**Results for crystals of three elements: minimum direct gaps**

I used VASP with r2SCANh to calculate the minimum direct gaps for 17 crystals of three elements. The table gives the values I obtained. The crystal structures used here had already been relaxed with HSE06. The mean atomic mass follows from the formula of each crystal and was not obtained from the calculations.

```
crystal            mean atomic mass (u)  minimum direct gap (eV)
ScAuSe2 (R-3m)                    100.0                    2.429
Pb2Bi2O7 (Fd-3m)                   85.9                    3.121
Ga3In2As5 (Imm2)                   81.3                    0.839
MgPbP2 (I-42d)                     73.4                    1.229
GaInS2 (R3m)                       62.2                    1.929
Sr3SiO (Imma)                      61.4                    0.751
VAuO3 (R-3)                        59.2                    1.352
CuBSe2 (I-42d)                     58.1                    2.319
ScInS2 (R3m)                       56.0                    2.340
CsNbO3 (P4mm)                      54.8                    3.678
Si2Bi2O7 (Fd-3m)                   53.3                    4.559
SbNO (I2_12_12_1)                  50.6                    2.796
HfSiO4 (F-43m)                     45.1                    6.173
BaGeF6 (R-3m)                      40.5                    8.114
KNbO3 (P4mm)                       36.0                    3.741
BaSiF6 (R-3m)                      34.9                    9.750
CaTiO3 (I4/mcm)                    27.2                    3.599
```

Crystals with a higher mean atomic mass mostly have a smaller minimum direct gap, though this is a tendency and not a strict rule. I noticed at least one case that does not fit. With 100.0 u, the mean atomic mass of ScAuSe2 is higher than the 61.4 u of Sr3SiO, but the minimum direct gap of ScAuSe2 is larger, at 2.429 eV against 0.751 eV. I found the largest minimum direct gap for BaSiF6, at 9.750 eV, while the smallest belongs to Sr3SiO, at 0.751 eV.